I calculated the shear modulus, bulk modulus, density and volume per atom of 7 crystals that contain germanium with HSE06 in the unnamed plane-wave code and list the results in the table below.

```
crystal,structure,shear modulus (GPa),bulk modulus (GPa),density (g/cm³),volume per atom (Å³)
CoGe2,fluorite,29,142.43,7.83,14.4
BaGeO3,cubic perovskite,125,177.17,7.21,11.9
Ge3Sn3N8,Imm2,130,217.91,7.11,11.4
SiGe2Sn3N8,Cm,136,225.83,6.83,11.1
Si2GeSn3N8,Cm,129,236.89,6.52,10.9
SrGeO3,cubic perovskite,136,194.91,6.32,10.9
CaGeO3,cubic perovskite,135,206.16,5.14,10.4
```

Crystals with a higher shear modulus tend to have a lower density. An exception: SiGe2Sn3N8 has a higher shear modulus than CaGeO3 (136 GPa against 135 GPa), yet its density of 6.83 g/cm³ is higher than the 5.14 g/cm³ of CaGeO3. SiGe2Sn3N8 and CaGeO3 have nearly the same shear modulus (136 GPa and 135 GPa) but clearly different densities (6.83 g/cm³ and 5.14 g/cm³). The shear modulus neither rises nor falls steadily in the series CaGeO3 135 GPa, SrGeO3 136 GPa, BaGeO3 125 GPa.